# Comparing crystals that contain phosphorus by mean nearest-neighbour distance, minimum direct gap and effective electron mass

For each of 11 crystals that contain phosphorus, the table gives the mean nearest-neighbour distance, minimum direct gap and effective electron mass, computed with HSE06 using the VASP 6.6.1 code.

```
crystal    structure  mean nearest-neighbour distance (Å)  minimum direct gap (eV)  electron mass (mₑ)
Ba4BiPS         I4mm                               3.1002                     1.08                0.16
CdSiP2         I-42d                               2.3309                     2.04                0.33
BP          wurtzite                               1.9514                     3.64                0.33
MgSnSbP   I2_12_12_1                               2.6207                     1.08                0.12
Ba4BiPSe        I4mm                               3.1322                     0.81                0.14
Na3P       ReO3 type                               2.7393                     1.12                0.24
Ga2BAs2P        Imm2                               2.1813                     1.35                0.31
Ba2BiPO6       Fm-3m                               2.0282                     4.53                0.43
In2BP3          Imm2                               2.1801                     1.33                0.34
Al5InP6         P3m1                               2.3835                     2.49                0.40
Ba4BiPO         I4mm                               2.8935                     1.15                0.26
```

The minimum direct gap and the mean nearest-neighbour distance pull in opposite directions for most of these crystals, a larger minimum direct gap generally coming with a smaller mean nearest-neighbour distance. One pair that breaks the pattern is Al5InP6 and In2BP3. Although Al5InP6 has a larger minimum direct gap (2.49 eV, compared with 1.33 eV for In2BP3), its mean nearest-neighbour distance is larger (2.3835 Å, compared with 2.1801 Å).